Density and minimum direct gap of crystals of space group I4/mmm that contain arsenic

The data set covers 6 crystals of space group I4/mmm that contain arsenic. For each of them it gives the density and minimum direct gap, calculated with PBE using VASP.

| crystal | density (g/cm³) | minimum direct gap (eV) |
|---|---|---|
| K5Sr2As3 | 2.7 | 0.2 |
| Na5Sr2As3 | 2.9 | 0.4 |
| Sr4As2O | 4.4 | 1.2 |
| Nb2PbAs2O9 | 6.3 | 1.4 |
| Ca4As2O | 3.4 | 1.4 |
| Ta2PbAs2O9 | 7.9 | 1.9 |

The highest density in the table belongs to Ta2PbAs2O9, at 7.9 g/cm³, and the lowest to K5Sr2As3, at 2.7 g/cm³. Across the table, a larger minimum direct gap is mostly found in crystals whose density is higher. One exception is Sr4As2O: its density is higher than that of Ca4As2O (4.4 g/cm³ against 3.4 g/cm³), yet its minimum direct gap is smaller, at 1.2 eV against 1.4 eV. Averaged over the 3 crystals that contain strontium, the density is 3.3 g/cm³, against 5.9 g/cm³ for the rest.